Calculated minimum optical phonon frequency and lattice parameter c of crystals of the CdI2 type

I calculated the minimum optical phonon frequency and lattice parameter c of 8 crystals of the CdI2 type with r2SCAN+D3(BJ), using the unnamed code, and put the results in the table below.

```
crystal  min. optical phonon at Γ (cm⁻¹)   c (Å)
PtS2                                 307  5.0892
HfO2                                 281  4.6201
SiS2                                 242  5.8502
CdCl2                                137  5.8448
SiSe2                                134  6.1563
HfTe2                                 94  6.7653
SiTe2                                 83  6.7327
MgI2                                  67  6.9028
```

As a rough trend, the entries with a larger lattice parameter c have a lower minimum optical phonon frequency. One case that doesn't fit is PtS2 compared with HfO2. The lattice parameter c of PtS2 is 5.0892 Å and that of HfO2 is 4.6201 Å, but the minimum optical phonon frequency of PtS2 (307 cm⁻¹) is higher than the 281 cm⁻¹ of HfO2. I get the highest minimum optical phonon frequency for PtS2, 307 cm⁻¹, and the lowest minimum optical phonon frequency for MgI2, 67 cm⁻¹.